Below, 12 point defects in crystals that contain oxygen are listed together with their outward shift of the neighbours, maximum shift of a host atom and defect formation energy. All values were computed in VASP with r2SCAN.

| crystal | crystal structure | defect | mean outward shift of neighbours (Å) | max. shift of a host atom (Å) | defect formation energy (eV) |
|---|---|---|---|---|---|
| Mg2TiSiO6 | R3 | Mg-on-Ti antisite, cell of 40 atoms | 0.07 | 0.101 | 6.91 |
| SiO2 | C2/c | O vacancy (site 3 of 5), cell of 23 atoms | -0.21 | 0.220 | 6.48 |
| MgZn5O6 | P3m1 | Zn vacancy (site 5 of 5), cell of 35 atoms | 0.29 | 0.323 | 6.14 |
| YTaSi2O8 | I-4 | O vacancy (site 2 of 2), cell of 23 atoms | -0.21 | 0.221 | 5.92 |
| MgTiAl2O6 | P-3m1 | O vacancy (next to 1 Al), cell of 39 atoms | -0.07 | 0.117 | 5.83 |
| ZrTi2Pb3O9 | Pmm2 | O vacancy (site 5 of 6), cell of 29 atoms | 0.00 | 0.125 | 5.67 |
| ZrSiO | P4/nmm | O vacancy, cell of 23 atoms | 0.03 | 0.074 | 5.58 |
| ThSeO | P4/nmm | Se vacancy, cell of 23 atoms | -0.03 | 0.073 | 4.30 |
| MnRh2O4 | spinel | Mn vacancy, cell of 27 atoms | 0.15 | 0.149 | 4.02 |
| ZnCd5O6 | P-3m1 | O vacancy (site 3 of 3), cell of 35 atoms | 0.02 | 0.147 | 3.58 |
| HfNb2O6 | P4_2/mnm | Nb vacancy, cell of 35 atoms | 0.14 | 0.293 | 2.25 |
| MnAl2O4 | spinel | Al-on-Mn antisite, cell of 28 atoms | -0.17 | 0.179 | 0.49 |

Neither a rising nor a falling trend of the maximum shift of a host atom with the outward shift of the neighbours can be identified in these data. The largest maximum shift of a host atom in the table belongs to the Zn vacancy in MgZn5O6 (0.323 Å), the smallest maximum shift of a host atom to the Se vacancy in ThSeO (0.073 Å). Separating the 3 crystals that contain titanium from the others gives mean maximum shifts of a host atom of 0.114 Å and 0.187 Å, respectively. Here the defects are neutral, and the energies are for atoms exchanged with the pure elements.